This table covers 15 films with (001) faces. For each crystal it gives net spin moment per atom and work function, as calculated with PBEsol in Quantum ESPRESSO 7.5.

| crystal | crystal structure | film | net moment per atom (μB) | work function (eV) |
|---|---|---|---|---|
| Nb2CrCN2(001) | Immm | 13.8 Å | 0.38 | 3.5 |
| Fe2As(001) | P4/nmm | 11.6 Å | 1.14 | 4.0 |
| MnGe(001) | P2_13 | 9.4 Å | 1.03 | 4.4 |
| AlCo2Ru2(001) | – | 7 Å, Co at the surface | 1.14 | 4.4 |
| AlFe4Si2(001) | – | 10 Å, Si at the surface | 1.23 | 4.5 |
| FeCo(001) | P2/c | 5.7 Å | 2.28 | 4.5 |
| CoAg(001) | – | 8 Å, Co at the surface | 0.97 | 4.5 |
| Fe3RuSi4(001) | – | 9 Å, Ru at the surface | 0.15 | 4.5 |
| VO2(001) | Pnma | 12.6 Å | 0.33 | 4.5 |
| FeNi(001) | – | 9 Å, Fe at the surface | 1.69 | 4.6 |
| Cr5Se4O6(001) | – | 7 Å, Se at the surface | 0.68 | 4.7 |
| MnAs(001) | Pnma | 6.0 Å | 1.24 | 4.9 |
| Co3B(001) | Pnma | 4.3 Å | 0.99 | 5.1 |
| FeB(001) | Cmcm | 4.4 Å | 0.77 | 5.1 |
| NiPd3(001) | C2/c | 8.8 Å | 0.49 | 5.3 |

The net spin moment per atom does not follow the work function in any clear way here. The work function ranges from 3.5 eV for Nb2CrCN2(001) to 5.3 eV for NiPd3(001).